Table: electron affinity, minimum direct gap and ionisation energy of films with (001) faces

Calculations with revPBE in GPAW gave the electron affinity, minimum direct gap and ionisation energy listed here. The table holds 9 films with (001) faces. The structures used here come from an earlier relaxation with PBEsol.

```
crystal        crystal structure                     film  electron affinity (eV)  minimum direct gap (eV)  ionisation energy (eV)
Ga2O3(001)                  C2/m                   11.3 Å                    5.53                      1.2                   6.717
Sc3Al2N5(001)                  –  11 Å, Al at the surface                    4.93                      0.3                   5.226
AlN(001)                       –  10 Å, Al at the surface                    1.32                      3.3                   4.633
Si(001)                     C2/m         20.4 Å, H-capped                    3.97                      0.8                   4.609
PbS(001)               rock salt                    5.9 Å                    2.59                      1.7                   4.252
SnTe(001)              rock salt                    9.4 Å                    3.59                      0.4                   3.933
Sc3In2N5(001)                  –  11 Å, In at the surface                    3.59                      0.4                   3.834
Ba2SnO4(001)              I4/mmm                   19.9 Å                    1.12                      2.5                   3.586
Al3In2N5(001)                  –  10 Å, In at the surface                    1.60                      1.4                   1.878
```

The highest ionisation energy in the table belongs to Ga2O3(001). The lowest belongs to Al3In2N5(001). Electron affinity and ionisation energy tend to go together. Where the electron affinity is larger, the ionisation energy is usually higher too. The tendency does not hold for Sc3In2N5(001) and AlN(001). The electron affinity is 3.59 eV for Sc3In2N5(001) and 1.32 eV for AlN(001). The ionisation energy is 3.834 eV for Sc3In2N5(001) and 4.633 eV for AlN(001), so lower for Sc3In2N5(001).